### Outward shift of the neighbours, maximum shift of a host atom and defect formation energy computed for point defects in crystals that contain selenium

For 13 point defects in crystals that contain selenium, the table reports the outward shift of the neighbours, maximum shift of a host atom and defect formation energy, computed at the PBEsol level in Quantum ESPRESSO 7.5.

| crystal | crystal structure | defect | mean outward shift of neighbours (Å) | max. shift of a host atom (Å) | defect formation energy (eV) |
|---|---|---|---|---|---|
| Pb6SeS5 | P2/m | S vacancy (site 3 of 3), cell of 23 atoms | -0.061 | 0.1 | 2.202 |
| InTlSe2 | I4/mcm | Tl-on-In antisite, cell of 32 atoms | 0.072 | 0.1 | 1.000 |
| Pb3SeS2 | P-3m1 | S vacancy, cell of 23 atoms | -0.052 | 0.1 | 2.073 |
| Pb5Se2S3 | R-3m | Pb vacancy (site 3 of 3), cell of 29 atoms | 0.126 | 0.1 | 2.219 |
| Pb5TeSe4 | R-3m | Se vacancy (site 1 of 2), cell of 29 atoms | -0.094 | 0.1 | 2.177 |
| Cd2TeSe | R3m | Te-on-Se antisite, cell of 28 atoms | 0.137 | 0.2 | 0.321 |
| Cd3Hg2Te3Se2 | R3m | Te-on-Se antisite (next to 4 Cd), cell of 30 atoms | 0.133 | 0.2 | 0.311 |
| ZnHgSe2 | P3m1 | Zn vacancy (site 3 of 3), cell of 35 atoms | -0.055 | 0.2 | 2.810 |
| Zn2SeS | P3m1 | Zn vacancy (next to 3 S and 1 Se), cell of 35 atoms | -0.070 | 0.2 | 3.513 |
| Pb4Te2SeS | Pmm2 | S-on-Te antisite (site 1 of 2), cell of 32 atoms | -0.139 | 0.3 | -0.282 |
| SrTiSeO2 | P4mm | O vacancy, cell of 29 atoms | 0.343 | 0.3 | 4.990 |
| ZrHfTe2Se2 | P2/m | Zr vacancy, cell of 23 atoms | 0.041 | 0.4 | 5.213 |
| TiHg4GeSe8 | C2 | Hg vacancy (site 2 of 3), cell of 27 atoms | -0.317 | 1.4 | 1.508 |

These data do not suggest a clear dependence of the maximum shift of a host atom on the outward shift of the neighbours. Only neutral defects are included, and the energies assume that atoms are exchanged with the pure elements.